### Electron affinity and minimum direct gap computed for films with (11-20) faces

Using VASP at the r2SCAN+rVV10 level, we obtain the electron affinity and minimum direct gap for 17 films with (11-20) faces. The table below summarizes them. A relaxation with r2SCAN precedes these calculations and fixes the crystal structures.

```
crystal            crystal structure                    film  electron affinity (eV)  minimum direct gap (eV)
CsClO3(11-20)                    R3m                   9.5 Å                   0.784                    5.868
NaCNO(11-20)                     R3m                   3.5 Å                   1.317                    5.667
MgTe(11-20)                 wurtzite                  11.4 Å                   2.892                    3.253
Mg2SeS(11-20)                      –   8 Å, S at the surface                   2.929                    3.680
Na2PdC2(11-20)                 P-3m1                   8.9 Å                   2.968                    0.824
Mg2TeSe(11-20)                     –  8 Å, Te at the surface                   3.113                    3.251
MgZnO2(11-20)                   P3m1                   6.5 Å                   3.237                    2.691
MgBeHgS3(11-20)                 P3m1                   3.9 Å                   3.333                    2.839
SiGeSn(11-20)                   P3m1         8.3 Å, H-capped                   3.356                    1.332
CaZrNi2Sb2(11-20)                R3m                   8.7 Å                   3.602                    0.292
GeSnSeS(11-20)                   R3m                   4.0 Å                   3.713                    1.713
GeSnTeSe(11-20)                  R3m                   8.4 Å                   4.045                    1.107
InBP2(11-20)                     R3m                   5.4 Å                   4.091                    0.466
PdTeSe(11-20)                   P3m1                   3.9 Å                   4.124                    1.009
In2AsP(11-20)                   P3m1                   6.3 Å                   4.180                    1.614
SiGe2C(11-20)                   P3m1                   7.1 Å                   4.572                    0.685
Zr2HfS6(11-20)                 P-3m1                   9.4 Å                   4.907                    0.802
```

The table shows a general tendency for the minimum direct gap to drop as the electron affinity grows. Compare GeSnSeS(11-20) with Na2PdC2(11-20). The electron affinity of GeSnSeS(11-20) is larger (3.713 eV against 2.968 eV), while its minimum direct gap is larger (1.713 eV against 0.824 eV).

Another exception involves In2AsP(11-20) and CaZrNi2Sb2(11-20). Although In2AsP(11-20) has the larger electron affinity of the two, 4.180 eV compared with 3.602 eV, its minimum direct gap (1.614 eV) is larger than that of CaZrNi2Sb2(11-20) (0.292 eV). The mean electron affinity is 1.779 eV among the 3 crystals that contain oxygen and 3.702 eV among the others.